**Calculated effective hole masses of crystals of four elements**

The effective hole masses below were calculated for 9 crystals of four elements with PBE, using GPAW. All crystal structures had first been relaxed with PBEsol. The mean atomic mass is derived from the formula alone.

```
crystal       structure  mean atomic mass (u)  hole mass (mₑ)
ZnCd3HgTe5           Cm                124.12           0.122
CsNaPb2I6        P4/mmm                133.17           0.122
Al4Bi2SbP         I-42m                 84.83           0.123
Zn4Be2Te3Se3         Cm                 74.94           0.268
Al4GaAsP4           I-4                 37.65           0.305
YScAl2N4           Pmm2                 30.48           0.431
MgZnCdS3           P3m1                 49.71           0.461
Sc2Al3GaN6         C2/m                 27.05           0.517
AlGaIn2O6            Cm                 42.23           2.451
```

Crystals with a larger effective hole mass mostly have a lower mean atomic mass. MgZnCdS3 and Al4GaAsP4 break the pattern. The effective hole mass of MgZnCdS3 is larger (0.461 mₑ against 0.305 mₑ), but its mean atomic mass is higher (49.71 u against 37.65 u).

Effective hole mass barely separates CsNaPb2I6 from Al4Bi2SbP (0.122 mₑ, 0.123 mₑ). Mean atomic mass does: 133.17 u against 84.83 u. The 3 entries that contain gallium average 1.091 mₑ in effective hole mass, against 0.255 mₑ for all other entries.